**Calculated formation energy and density of crystals of space group I-42m**

15 crystals of space group I-42m are listed below with their formation energy and density. All values were calculated with SevenNet-l3i5 in SevenNet 0.13.0.

| crystal | formation energy (eV/atom) | density (g/cm³) |
|---|---|---|
| MgAg2GeTe4 | −0.28 | 5.176 |
| Hg4TeS3 | −0.12 | 7.284 |
| Ag2AuAsO4 | −0.45 | 7.449 |
| AlGa3P4 | −0.48 | 3.588 |
| MgZn2HgTe4 | −0.49 | 5.526 |
| HfSn3Se8 | −0.41 | 6.161 |
| HfSn3S8 | −0.47 | 4.922 |
| SrCaPb2S6 | −0.82 | 4.355 |
| LaAl2BiO6 | −2.68 | 7.476 |
| KScNb2O6 | −2.48 | 4.848 |
| ZrHf2SnO8 | −2.96 | 8.270 |
| MgZnHg2Se4 | −0.57 | 5.963 |
| Ti6NbCo16Mo | −0.30 | 7.981 |
| Ce4Fe2IrRuSi4 | −0.71 | 7.776 |
| BaZrAl2Se6 | −0.96 | 5.227 |

AlGa3P4 sits at the bottom in density with 3.588 g/cm³. ZrHf2SnO8 sits at the top with 8.270 g/cm³. Sorting by the density gives no recognizable order in the formation energy. Ag2AuAsO4 and LaAl2BiO6 have nearly the same density (7.449 g/cm³ and 7.476 g/cm³) but clearly different formation energy (−0.45 eV/atom and −2.68 eV/atom). Caveat: makeability is not tested here, and some of these crystals exist only on paper.